Table of effective hole mass and mean nearest-neighbour distance for crystals that contain titanium

The values in this table are effective hole mass and mean nearest-neighbour distance for 7 crystals that contain titanium, calculated in VASP at the PBE+D3(BJ) level.

```
crystal     structure  hole mass (mₑ)  mean nearest-neighbour distance (Å)
TiHgCl2O2        Pmm2           0.794                                2.178
TiBr3Cl            C2           1.046                                2.387
TiBr4            C2/c           0.914                                2.419
Ti2Sn3S10        C2/m           0.599                                2.470
Hf3TiS8          P2/m           0.593                                2.487
HfTiAs2Br2         Pm           1.430                                2.588
TiSnI8             P2           0.656                                2.737
```

At the top end of the effective hole mass column sits HfTiAs2Br2 with 1.430 mₑ. At the bottom end sits Hf3TiS8 with 0.593 mₑ. The effective hole mass does not say much about the mean nearest-neighbour distance here. The two do not follow any clear pattern. Averaged over the 3 entries that contain bromine, the effective hole mass is 1.130 mₑ, compared with 0.660 mₑ for the remaining ones.